Below are 11 crystals that contain antimony with their bulk modulus and longitudinal speed of sound. I computed every value in UPET at the PET-OMAD-S level.

| crystal | structure | bulk modulus (GPa) | longitudinal speed of sound (km/s) |
|---|---|---|---|
| TaRuSb | half-Heusler | 191.62 | 4.8 |
| MoSb | WC type | 149.11 | 5.1 |
| RuSb2 | Pnnm | 115.62 | 4.8 |
| IrSb3 | Im-3 | 100.05 | 4.4 |
| Ga3SbPN | P3m1 | 76.06 | 4.5 |
| WSb2O6 | Aea2 | 74.65 | 4.2 |
| AlSb | wurtzite | 52.28 | 4.6 |
| Al2Ga2InSb4As | C2 | 50.16 | 4.1 |
| ZnGeSb2 | I-42d | 49.39 | 3.8 |
| Li2YSbSe4 | P2/m | 40.78 | 3.9 |
| Li9BiSb2 | Immm | 31.10 | 3.8 |

As a rule, the longitudinal speed of sound is higher where the bulk modulus is higher, though not in every case. Against this tendency, the longitudinal speed of sound of IrSb3 (4.4 km/s) is lower than that of AlSb (4.6 km/s), although IrSb3 has a higher bulk modulus (100.05 GPa against 52.28 GPa). The bulk modulus is highest for TaRuSb, at 191.62 GPa, and lowest for Li9BiSb2, at 31.10 GPa.